# Formation energy, minimum direct gap and effective electron mass across crystals of three elements

For 18 crystals of three elements, I give the formation energy, minimum direct gap and effective electron mass below. These are calculated values, obtained with r2SCAN as implemented in VASP. The mean atomic mass needs no calculation. It is fixed by the formula.

\begin{tabular}{lrrrr}
\hline
crystal & formation energy (eV/atom) & mean atomic mass (u) & minimum direct gap (eV) & electron mass (mₑ) \\
\hline
Ga2InAs3 (I-4m2) & -0.41 & 80 & 0.467 & 0.031 \\
AlIn2As3 (I-4m2) & -0.46 & 80 & 0.785 & 0.056 \\
MgPbP2 (I-42d) & -0.22 & 73 & 0.751 & 0.099 \\
Mg3Hg2Se5 (I-4m2) & -0.97 & 87 & 0.969 & 0.145 \\
Cd4CCl4 (I4/mmm) & -0.48 & 67 & 1.351 & 0.157 \\
Zn3SeS2 (Imm2) & -0.93 & 57 & 2.323 & 0.170 \\
CaZn3O4 (R-3m) & -1.93 & 38 & 2.276 & 0.270 \\
LiGaC (half-Heusler) & 0.01 & 30 & 2.157 & 0.293 \\
HfSnO4 (P-4m2) & -2.83 & 60 & 2.743 & 0.312 \\
Sc2AlN3 (Immm) & -1.86 & 26 & 2.039 & 0.344 \\
ZrGeO4 (Pmn2\_1) & -2.73 & 38 & 2.602 & 0.421 \\
Y7AlN8 (Cm) & -1.79 & 48 & 1.873 & 0.520 \\
MgInBr3 (Pnma) & -1.44 & 76 & 2.640 & 0.543 \\
Li3PO4 (I-42m) & -2.63 & 14 & 7.506 & 0.623 \\
Ag2CO3 (P2\_1/m) & -0.87 & 46 & 1.530 & 0.723 \\
Zr3HfO8 (P4/mmm) & -3.77 & 48 & 3.905 & 0.884 \\
ZnPt3O6 (Cmmm) & -0.87 & 75 & 0.488 & 1.629 \\
IrSnSe (P2\_1/c) & -0.47 & 130 & 1.013 & 2.083 \\
\hline
\end{tabular}

Where the minimum direct gap is larger, the formation energy is usually lower. Compare LiGaC with ZnPt3O6: LiGaC has the larger minimum direct gap (2.157 eV versus 0.488 eV), but a formation energy (0.01 eV/atom) that is higher than that of ZnPt3O6 (-0.87 eV/atom). The crystals that contain oxygen, 7 in number, average 3.007 eV in minimum direct gap, while the rest average 1.488 eV.